Formation energy, density of states near the Fermi level and volume per atom of crystals that contain bismuth

This table contains 10 crystals that contain bismuth. Their formation energy, density of states near the Fermi level and volume per atom were computed with PBEsol in VASP.

| crystal | structure | formation energy (eV/atom) | DOS within 0.2 eV of the Fermi level (states/eV per atom) | volume per atom (Å³) |
|---|---|---|---|---|
| La2NiBiO6 | P4/mmm | −2.00 | 0.236 | 13.670 |
| K2TaBiO6 | P4/mmm | −1.95 | 0.257 | 13.639 |
| ZrZn4Bi2P2 | P4/mmm | −0.08 | 0.278 | 21.970 |
| AlNiBi2O6 | R3 | −1.58 | 0.328 | 11.167 |
| Ti2RuBiO6 | R3 | −2.00 | 0.342 | 11.299 |
| Zn3Pt3Bi2 | Pmm2 | −0.08 | 0.402 | 18.138 |
| AlGa3Bi3N | Pmm2 | 0.09 | 0.464 | 24.774 |
| Nb6BiSb | Pm-3 | −0.19 | 0.510 | 18.303 |
| PdPtBiSb | P3m1 | −0.36 | 0.530 | 21.383 |
| InNi2Bi | Pmn2_1 | −0.05 | 0.589 | 16.932 |

The 4 crystals that contain oxygen have a mean formation energy of −1.88 eV/atom, against −0.11 eV/atom for the remaining ones. In most cases, the formation energy is higher where the volume per atom is larger. An exception is formed by PdPtBiSb and InNi2Bi: PdPtBiSb has the larger volume per atom (21.383 Å³ against 16.932 Å³), yet its formation energy is lower (−0.36 eV/atom against −0.05 eV/atom).